The 10 single layers considered here were each calculated with rev-vdW-DF2, using VASP 6.6.1, and their energy above the bulk and effective electron mass are collected in the table.

```
crystal      energy above the bulk (J/m²)  electron mass (mₑ)
NiH2O2                              0.541               0.722
Sb4Se3S3                            0.531               0.191
Ge5Sn3Se4S4                         0.500               0.223
ZnPtO2                              0.489               0.170
Ge3SnSe4                            0.450               0.180
B2SeC                               0.427               0.447
W4Se7S                              0.358               0.466
Sc2Ge2S5                            0.286               0.264
InSe                                0.255               0.176
MgCl2                               0.198               0.416
```

The data do not indicate a systematic dependence of the effective electron mass on the energy above the bulk. Among the crystals in the table, NiH2O2 has the largest effective electron mass, at 0.722 mₑ, and ZnPtO2 has the smallest effective electron mass, at 0.170 mₑ. For NiH2O2 the energy above the bulk is 0.541 J/m², for Sb4Se3S3 it is 0.531 J/m², practically the same. Their effective electron mass, however, is 0.722 mₑ and 0.191 mₑ respectively.